We report the mean nearest-neighbour distance, formation energy and density of 8 crystals that contain germanium. Every value results from a calculation with PET-OMat-S in UPET 0.3.1.

| crystal | structure | mean nearest-neighbour distance (Å) | formation energy (eV/atom) | density (g/cm³) |
|---|---|---|---|---|
| GePN3 | Amm2 | 1.694 | -0.1746 | 4.0 |
| SiGe4Sn5 | Cm | 2.582 | 0.0673 | 5.2 |
| Ti2SiGe | P2/m | 2.620 | -0.4991 | 5.3 |
| Si3Ge3Pb2C2 | R3m | 2.212 | 0.5066 | 6.1 |
| LaGe | Pnma | 2.936 | -0.8525 | 6.5 |
| Y2Ru2SiGe | Pmn2_1 | 2.634 | -0.7683 | 7.2 |
| Cr3Ge | Cu3Au type | 2.600 | 0.1110 | 7.6 |
| Co8Si3Ge | Pm | 2.319 | -0.3789 | 8.0 |

The formation energy ranges from -0.8525 eV/atom for LaGe to 0.5066 eV/atom for Si3Ge3Pb2C2. The formation energy and the mean nearest-neighbour distance run in opposite directions: where the formation energy is higher, the mean nearest-neighbour distance is usually smaller. The trend does not hold for Cr3Ge and GePN3. Although the formation energy of Cr3Ge is higher (0.1110 eV/atom against -0.1746 eV/atom), its mean nearest-neighbour distance is larger (2.600 Å against 1.694 Å).